The table below lists the density of states near the Fermi level and outward shift of the neighbours of 8 point defects in crystals that contain copper, calculated with PBE in VASP.

| crystal | crystal structure | defect | DOS within 0.4 eV of the Fermi level (states/eV per atom) | mean outward shift of neighbours (Å) |
|---|---|---|---|---|
| Al3InCu2 | Fmm2 | Cu-on-Al antisite (15-fold site), cell of 36 atoms | 0.3 | -0.02 |
| AlCu3 | P4/mmm | Cu-on-Al antisite, cell of 32 atoms | 0.3 | -0.01 |
| Mg2CuAgSb2 | R3m | Sb-on-Ag antisite, cell of 24 atoms | 0.3 | 0.16 |
| AlCu | R-3m | Cu-on-Al antisite, cell of 32 atoms | 0.4 | -0.02 |
| Al2Cu | I4/mcm | Cu vacancy, cell of 23 atoms | 0.4 | -0.06 |
| CuAuSn2 | R3 | Cu vacancy (site 3 of 3), cell of 23 atoms | 0.4 | -0.07 |
| Al10CuPt4 | I4/mmm | Pt vacancy (site 1 of 2), cell of 29 atoms | 0.4 | -0.05 |
| Mn2CoCuSb2 | R3m | Co vacancy, cell of 23 atoms | 0.4 | -0.04 |

Where outward shift of the neighbours is larger, density of states near the Fermi level is usually lower. Of all entries, the Sb-on-Ag antisite in Mg2CuAgSb2 has the largest outward shift of the neighbours at 0.16 Å, while the Cu vacancy in CuAuSn2 has the smallest at -0.07 Å.